Below are SCAN values of minimum direct gaps for 9 crystals of four elements, obtained with VASP. Before these calculations, each structure was relaxed with r2SCAN+D3(BJ). Unlike the other columns, the mean atomic mass is fixed by the formula alone.

| crystal | structure | mean atomic mass (u) | minimum direct gap (eV) |
|---|---|---|---|
| H15C14SO | P-1 | 7.5 | 0.9 |
| NbCuSe2O7 | Cmcm | 38.8 | 0.3 |
| Bi2Sb2Te5S | Cm | 133.2 | 0.2 |
| Sn2AsPCl2 | Pm | 69.0 | 1.8 |
| ZnCdBr2Cl2 | Cm | 68.1 | 3.9 |
| CdMoTeO6 | P-42_1m | 48.0 | 3.5 |
| H2C11OF4 | P-1 | 12.6 | 2.2 |
| NbAgSe2O7 | Cmcm | 42.8 | 1.8 |
| NbAuSe2O7 | Cmcm | 50.9 | 1.0 |

Sorting by mean atomic mass reveals no consistent pattern in the minimum direct gap. Sn2AsPCl2 and ZnCdBr2Cl2 have nearly the same mean atomic mass (69.0 u and 68.1 u) but clearly different minimum direct gaps (1.8 eV and 3.9 eV).